## Computed values for films with (0001) faces: density of states near the Fermi level and work function

We look at 11 films with (0001) faces in this table. The columns hold the density of states near the Fermi level and work function. Every value was calculated with GPAW using r2SCAN. All structures had already been relaxed with PBEsol. The calculations here used those structures.

```
crystal          crystal structure                     film  DOS within 0.2 eV of the Fermi level (states/eV per atom)  work function (eV)
Pd(0001)                       hcp                    4.6 Å                                                       1.98                5.21
Rh3W(0001)                P6_3/mmc                   10.8 Å                                                       0.96                5.23
Ta2Co9Mo(0001)                R-3m                   18.4 Å                                                       0.95                5.03
IrRu(0001)                       –   9 Å, Ir at the surface                                                       0.85                5.44
TaNbSi4(0001)                    –   9 Å, Ta at the surface                                                       0.71                4.14
GaInAu2Sn(0001)                  –  13 Å, Sn at the surface                                                       0.53                4.24
ReW4(0001)                    R-3m                   13.6 Å                                                       0.51                4.01
Al(0001)                  P6_3/mmc                   16.5 Å                                                       0.40                4.13
Cu(0001)                       hcp                    8.2 Å                                                       0.35                4.84
Ga2InAu2(0001)                   –  13 Å, Ga at the surface                                                       0.33                4.22
Ga2InPt2(0001)                   –  10 Å, In at the surface                                                       0.32                3.75
```

A rough rule holds in this set. A higher density of states near the Fermi level tends to come with a larger work function. Treat it as a tendency only. Here is a case that breaks the rule. TaNbSi4(0001) has a density of states near the Fermi level of 0.71 states/eV per atom, Cu(0001) one of 0.35 states/eV per atom. So the density of states near the Fermi level is higher for TaNbSi4(0001). Its work function is 4.14 eV, though, and that is smaller than 4.84 eV for Cu(0001). Another exception is ReW4(0001) compared with Ga2InAu2(0001). The density of states near the Fermi level of ReW4(0001) is higher (0.51 states/eV per atom vs. 0.33 states/eV per atom). Its work function, however, is smaller (4.01 eV vs. 4.22 eV). Split the table in two. The 3 crystals that contain indium have a mean density of states near the Fermi level of 0.39 states/eV per atom. The others have a mean of 0.84 states/eV per atom.